Fermi velocity and density of states near the Fermi level of crystals that contain tantalum

Using Elk with PBE, Fermi velocity and density of states near the Fermi level were calculated for 7 crystals that contain tantalum. The table gives the results. All calculations start from structures relaxed with LDA. No calculation lies behind the mean atomic mass. It is fixed by the composition in the formula.

```
crystal  structure  mean atomic mass (u)  mean Fermi velocity (×10⁵ m/s)  DOS within 0.2 eV of the Fermi level (states/eV per atom)
TaC       P6_3/mmc                    96                           6.665                                                       0.40
TaC      NiAs type                    96                           4.784                                                       0.41
TaC        WC type                    96                           3.836                                                       0.78
TaC      rock salt                    96                           9.781                                                       0.31
TaSi          Cmmm                   105                           8.457                                                       0.40
TaRu     CsCl type                   141                           3.460                                                       1.42
TaRe          Cmmm                   184                           7.147                                                       0.50
```

Of all entries, TaC (rock salt) has the highest Fermi velocity (9.781 ×10⁵ m/s) and TaRu the lowest (3.460 ×10⁵ m/s). Broadly, where the density of states near the Fermi level is higher, the Fermi velocity is lower. Not every pair fits. TaRe has 0.50 states/eV per atom for the density of states near the Fermi level and TaC (P6_3/mmc) has 0.40 states/eV per atom, but the Fermi velocity of TaRe (7.147 ×10⁵ m/s) is higher than that of TaC (P6_3/mmc) (6.665 ×10⁵ m/s).